We run VASP with PBE on 14 crystals of space group P-6m2 and report their calculated density and mean nearest-neighbour distance in the table.

| crystal | density (g/cm³) | mean nearest-neighbour distance (Å) |
|---|---|---|
| Ru6WMo | 12.89 | 2.70 |
| CdNi6Hg2Pb3 | 11.15 | 2.67 |
| CrWB4 | 9.01 | 1.90 |
| LaAuO2 | 8.16 | 2.39 |
| TaNb2MoP4 | 7.81 | 2.51 |
| LaCuAg | 7.39 | 2.85 |
| Nb3AlN4 | 7.15 | 2.19 |
| La2HfSe2N2 | 7.07 | 2.53 |
| NbV2N3 | 6.94 | 2.11 |
| Zr4AlInC2 | 6.13 | 2.51 |
| Y2MnCrO6 | 4.98 | 2.01 |
| SiSn | 4.38 | 2.50 |
| Mg3ZnO4 | 3.66 | 2.03 |
| Mg2Zn | 3.15 | 2.92 |

In this table, the density and the mean nearest-neighbour distance show no clear relation. The density ranges from 3.15 g/cm³ for Mg2Zn to 12.89 g/cm³ for Ru6WMo.